# Elastic constant C13, Poisson's ratio and elastic constant C11 for a set of crystals that contain palladium

The entries in the table are the elastic constant C13, Poisson's ratio and elastic constant C11 of 9 crystals that contain palladium, computed with MACE-MPA-0 in MACE. Unlike the other columns, the mean atomic mass needs no calculation. It is fixed by the formula alone.

\begin{tabular}{lrrrrr}
\hline
crystal & structure & C13 (GPa) & Poisson's ratio & mean atomic mass (u) & C11 (GPa) \\
\hline
PdPt3 & R-3m & 171.1 & 0.3860 & 173 & 328.8 \\
TiCdPd2 & P4/mmm & 92.4 & 0.3600 & 93 & 123.6 \\
ScTaPd2Sn2 & R3m & 92.4 & 0.3522 & 113 & 179.7 \\
FePd & WC type & 99.1 & 0.3380 & 81 & 254.2 \\
Co5Pd3 & P-6m2 & 100.7 & 0.3289 & 77 & 292.7 \\
LaInPd & P-62m & 55.2 & 0.3140 & 120 & 99.8 \\
Ni3Pd & R-3m & 121.9 & 0.3120 & 71 & 335.0 \\
Co11Pd3 & P3m1 & 104.1 & 0.3001 & 69 & 326.6 \\
MnFeNi5Pd & P4/mmm & 141.1 & 0.2802 & 64 & 260.4 \\
\hline
\end{tabular}

The Poisson's ratio and the mean atomic mass go roughly hand in hand: a higher Poisson's ratio usually comes with a higher mean atomic mass. TiCdPd2 and LaInPd show that the rule can fail. The Poisson's ratio is higher for TiCdPd2 (0.3600) than for LaInPd (0.3140), whereas the mean atomic mass is lower for TiCdPd2 (93 u) than for LaInPd (120 u). Although the Poisson's ratio is almost equal for LaInPd (0.3140) and Ni3Pd (0.3120), the mean atomic mass differs markedly, 120 u against 71 u. The highest Poisson's ratio in the table belongs to PdPt3 (0.3860), the lowest to MnFeNi5Pd (0.2802).